Crystals of three elements: bulk modulus, electronic permittivity and static permittivity

Here 12 crystals of three elements appear with their bulk modulus, electronic permittivity and static permittivity, each computed with PBEsol using Quantum ESPRESSO 7.5.

| crystal | structure | bulk modulus (GPa) | electronic relative permittivity | static relative permittivity |
|---|---|---|---|---|
| K2PdF6 | Fm-3m | 19.96 | 2.4 | 7 |
| LiBiF6 | R-3 | 15.86 | 2.5 | 6 |
| CdAl2O4 | spinel | 186.71 | 3.8 | 10 |
| SrHgO2 | R-3m | 62.39 | 3.8 | 7 |
| CaAl2S4 | I-4 | 32.48 | 5.1 | 10 |
| AsP2N5 | Cm | 108.57 | 5.7 | 11 |
| HfNF | half-Heusler | 225.53 | 5.9 | 27 |
| CuScO2 | P6_3/mmc | 149.53 | 6.1 | 13 |
| Be2TeSe | I-42d | 69.56 | 7.0 | 8 |
| ScAgS2 | P3m1 | 80.15 | 8.9 | 18 |
| Al2AsP | P-4m2 | 79.42 | 8.9 | 11 |
| LiBC | P6_3/mmc | 156.41 | 12.0 | 17 |

Of all entries, HfNF reaches the highest bulk modulus (225.53 GPa), while LiBiF6 stays at the lowest (15.86 GPa). In most pairs of crystals, the one with the higher bulk modulus also has the higher static permittivity. CdAl2O4 breaks the pattern relative to ScAgS2. Its bulk modulus is higher (186.71 GPa against 80.15 GPa), and still its static permittivity is lower (10 against 18).